Crystals of space group Ccce: lattice parameter c and density

The values of lattice parameter c and density shown here for 10 crystals of space group Ccce were obtained from calculations with PET-OMAD-S, run in UPET.

```
crystal   c (Å)  density (g/cm³)
CuSi4    5.3309             4.08
Al4Pt    5.5449             5.81
PtSi4    5.5621             6.75
In4Cu    6.1622             7.71
IrSn4    6.3030             9.76
In4Au    6.3911             9.05
AgSn4    6.4480             7.80
AuSn4    6.5007             9.00
PtPb4    6.6732            12.52
AuBi4    6.7371            11.87
```

As a rule, though not without exceptions, the density is higher for crystals whose lattice parameter c is larger. The comparison of AgSn4 with IrSn4 runs against the tendency: the lattice parameter c of AgSn4 is larger (6.4480 Å against 6.3030 Å), whereas its density is lower (7.80 g/cm³ against 9.76 g/cm³). Of all the entries, PtPb4 reaches the highest density and CuSi4 the lowest, with 12.52 g/cm³ and 4.08 g/cm³ respectively.